The table below gives calculated longitudinal speed of sound, transverse speed of sound and density for 14 crystals that contain iridium, obtained with PBE as implemented in Quantum ESPRESSO.

\begin{tabular}{lrrr}
\hline
crystal & longitudinal speed of sound (km/s) & transverse speed of sound (km/s) & density (g/cm³) \\
\hline
FeIr3 (Cu3Au type) & 5.16 & 2.919 & 18.750 \\
IrRu (P4/mmm) & 6.06 & 3.617 & 17.253 \\
ZrIr3 (Cu3Au type) & 5.18 & 2.937 & 17.636 \\
HfIr3 (Cu3Au type) & 4.92 & 2.779 & 20.128 \\
TaIr3 (Cu3Au type) & 5.38 & 3.159 & 20.862 \\
LiIn2Ir (Heusler) & 3.91 & 1.958 & 10.242 \\
Al2RhIr (P4/mmm) & 5.65 & 2.998 & 10.637 \\
AlIr (CsCl type) & 5.13 & 2.596 & 13.261 \\
NbIr3 (Cu3Au type) & 5.63 & 3.318 & 18.452 \\
NiIr (P4/mmm) & 5.26 & 2.840 & 16.335 \\
NbVIr6 (Fm-3m) & 5.71 & 3.393 & 18.470 \\
Al4RhIr3 (Im-3m) & 5.46 & 2.918 & 11.951 \\
ZrIrSi3 (I4mm) & 5.08 & 2.112 & 7.524 \\
PdIr (P4/mmm) & 4.95 & 2.628 & 16.732 \\
\hline
\end{tabular}

At 6.06 km/s, the longitudinal speed of sound of IrRu is the highest in the table, whereas that of LiIn2Ir, at 3.91 km/s, is the lowest. On the whole, longitudinal speed of sound and transverse speed of sound rise together: where the longitudinal speed of sound is higher, the transverse speed of sound tends to be higher as well.

AlIr and HfIr3 go against this tendency. The longitudinal speed of sound of AlIr is higher (5.13 km/s compared with 4.92 km/s), but its transverse speed of sound, at 2.596 km/s, is lower than the 2.779 km/s of HfIr3. FeIr3 and ZrIrSi3 have nearly the same longitudinal speed of sound (5.16 km/s and 5.08 km/s) but clearly different values of transverse speed of sound (2.919 km/s and 2.112 km/s). As is usual with PBE, the calculated volumes are likely to be a little larger than measured ones, and the densities correspondingly a little low.